What follows is a table of 10 indium-doped crystals that contain germanium, each given with its change in volume per atom and distance to the site's neighbours. None of these figures was measured: they come from calculations with PET-OMat-S, carried out in UPET 0.3.1.

```
crystal,crystal structure,defect,change in volume (%),mean distance to neighbours (Å)
SiGe5Sn2,P3m1,"In-doped, cell of 32 atoms",-0.13,2.6070
Si3Ge3N8,Cc,"In-doped, cell of 28 atoms",3.32,2.0566
GeSn,Imm2,"In-doped, cell of 30 atoms",-0.13,2.6716
Ge,R-3,"In-doped, cell of 32 atoms",1.42,2.7544
SiGe,P3m1,"In-doped, cell of 36 atoms",1.70,2.5939
CdCu2GeTe4,I-42m,"In-doped, cell of 40 atoms",0.55,2.8778
Si3Ge,Pm,"In-doped, cell of 24 atoms",2.23,2.5393
Mg2SiGeN4,Pc,"In-doped, cell of 32 atoms",3.12,2.1260
Ge9Sn,R3m,"In-doped, cell of 40 atoms",-0.18,2.6156
Si3GeSnC3,P3m1,"In-doped, cell of 32 atoms",0.98,2.8037
```

- The largest distance to the site's neighbours in the table belongs to In-doped CdCu2GeTe4 (2.8778 Å), the smallest to In-doped Si3Ge3N8 (2.0566 Å).
- A larger change in volume per atom usually goes along with a smaller distance to the site's neighbours, although the pattern is not strict.
- The trend fails for In-doped Ge against In-doped SiGe5Sn2: In-doped Ge leads in change in volume per atom (1.42 % against -0.13 %), but its distance to the site's neighbours is larger (2.7544 Å against 2.6070 Å).
- A mean distance to the site's neighbours of 2.4544 Å is found for the 6 entries that contain silicon, compared with 2.7298 Å for the rest.